Young's modulus, Debye temperature, longitudinal speed of sound and effective electron mass for crystals that contain sodium

15 crystals that contain sodium are listed below with their Young's modulus, Debye temperature, longitudinal speed of sound and effective electron mass. All values were calculated with PBEsol in Quantum ESPRESSO.

| crystal | structure | Young's modulus (GPa) | elastic Debye temperature (K) | longitudinal speed of sound (km/s) | electron mass (mₑ) |
|---|---|---|---|---|---|
| CsNa3Cl4 | Pm-3m | 25.0 | 215.4 | 3.656 | 0.43 |
| Na2MgF4 | I4/mmm | 80.4 | 483.3 | 6.033 | 0.56 |
| NaLi3Te2 | Pn-3m | 34.5 | 229.9 | 3.619 | 0.37 |
| CsNa3F4 | Pm-3m | 43.8 | 292.1 | 4.211 | 0.53 |
| Na2LiF3 | Immm | 81.2 | 510.7 | 5.953 | 0.62 |
| NaH | rock salt | 48.0 | 514.3 | 5.961 | 0.46 |
| NaLiCo2O4 | R-3m | 227.8 | 680.1 | 7.355 | 1.29 |
| Cs2NaAlCl6 | Fm-3m | 34.1 | 224.7 | 3.537 | 0.43 |
| Na4H3I | Pm-3m | 30.3 | 285.9 | 4.124 | 0.49 |
| Na4ZnCdS4 | I222 | 31.9 | 238.5 | 3.950 | 0.24 |
| Na2YTe2F | Cmmm | 51.7 | 243.9 | 4.020 | 0.32 |
| Na4H3F | Pm-3m | 54.0 | 493.5 | 5.776 | 0.46 |
| Na2O | antifluorite | 78.4 | 494.3 | 6.134 | 0.32 |
| Na4IF3 | Pm-3m | 39.0 | 283.5 | 4.062 | 0.45 |
| NaPN2 | I-42d | 211.0 | 777.2 | 8.885 | 0.88 |

The largest effective electron mass belongs to NaLiCo2O4, at 1.29 mₑ. The smallest effective electron mass belongs to Na4ZnCdS4, at 0.24 mₑ. A higher Debye temperature mostly goes with a larger effective electron mass in this table.

Na2O runs against this: its Debye temperature is higher than that of Na4IF3 (494.3 K against 283.5 K), yet its effective electron mass is smaller (0.32 mₑ against 0.45 mₑ). Averaged over the 3 crystals that contain lithium, the effective electron mass is 0.76 mₑ. Averaged over the others, it is 0.46 mₑ.